Results for crystals that contain nitrogen: Drude plasma energy, minimum optical phonon frequency and mean nearest-neighbour distance

This section reports calculated Drude plasma energy, minimum optical phonon frequency and mean nearest-neighbour distance for 9 crystals that contain nitrogen. All values were obtained with PBEsol as implemented in VASP.

| crystal | structure | Drude plasma energy (eV) | min. optical phonon at Γ (cm⁻¹) | mean nearest-neighbour distance (Å) |
|---|---|---|---|---|
| AlGa2AsN2 | P3m1 | 3.5 | 58 | 2.0217 |
| Ti3CN2 | Immm | 6.4 | 252 | 2.1112 |
| HfTi2N3 | I4/mmm | 6.7 | 163 | 2.0894 |
| ScVN2 | R-3m | 4.2 | 207 | 2.0991 |
| Ta2MoN3 | P-6 | 4.2 | 142 | 2.0618 |
| VMoN2 | Pmm2 | 5.0 | 236 | 2.0927 |
| NbMoN2 | Pmm2 | 5.0 | 203 | 2.1877 |
| Ti3SiN2 | Amm2 | 3.0 | 123 | 2.0830 |
| Ta2NbN3 | P-6 | 3.3 | 150 | 2.0745 |

In general, the minimum optical phonon frequency is higher where the mean nearest-neighbour distance is larger, with some exceptions. Not every pair follows the trend, however. NbMoN2 has a larger mean nearest-neighbour distance than VMoN2, with 2.1877 Å compared with 2.0927 Å, but its minimum optical phonon frequency of 203 cm⁻¹ is lower than the 236 cm⁻¹ of VMoN2. The minimum optical phonon frequency ranges from 58 cm⁻¹ for AlGa2AsN2 to 252 cm⁻¹ for Ti3CN2.